### Data brief: defect formation energy and outward shift of the neighbours of tungsten vacancies

Each row is one of 12 tungsten vacancies. The columns give defect formation energy and outward shift of the neighbours. Every value was calculated with PBE+D3(BJ), using VASP 6.6.1.

| crystal | crystal structure | defect | defect formation energy (eV) | mean outward shift of neighbours (Å) |
|---|---|---|---|---|
| ZrWSeS3 | P3m1 | W vacancy, cell of 23 atoms | 5.0 | 0.046 |
| WSeS | P-6m2 | W vacancy (next to 6 S), cell of 23 atoms | 6.3 | 0.024 |
| W3MoSe4S4 | Pmm2 | W vacancy (site 1 of 3), cell of 23 atoms | 6.3 | 0.023 |
| W4Se7S | P3m1 | W vacancy (site 3 of 4), cell of 35 atoms | 5.2 | 0.012 |
| WMoS4 | R3m | W vacancy, cell of 23 atoms | 6.4 | −0.010 |
| TaW3Se8 | P-6m2 | W vacancy (site 1 of 2), cell of 35 atoms | 5.0 | −0.011 |
| W2SeS3 | P-6m2 | W vacancy (site 2 of 3), cell of 35 atoms | 5.3 | −0.033 |
| WMoSe4 | P-6m2 | W vacancy, cell of 23 atoms | 4.8 | −0.036 |
| W3MoSe8 | Pmm2 | W vacancy (site 3 of 3), cell of 23 atoms | 4.9 | −0.037 |
| WMoTeS3 | P3m1 | W vacancy, cell of 23 atoms | 3.3 | −0.039 |
| WMoSe2S2 | P3m1 | W vacancy (next to 6 Se), cell of 35 atoms | 4.8 | −0.103 |
| WTeSe | P-6m2 | W vacancy (next to 6 Te), cell of 23 atoms | 2.4 | −0.119 |

Sorting by outward shift of the neighbours roughly sorts by defect formation energy too. The crystals with a larger outward shift of the neighbours mostly show a higher defect formation energy. Not every pair fits. For the W vacancy in ZrWSeS3, the outward shift of the neighbours is 0.046 Å, larger than the −0.010 Å of the W vacancy in WMoS4. Its defect formation energy of 5.0 eV is lower than the 6.4 eV of the W vacancy in WMoS4. For outward shift of the neighbours, the W vacancy in ZrWSeS3 leads with 0.046 Å. The W vacancy in WTeSe comes last with −0.119 Å.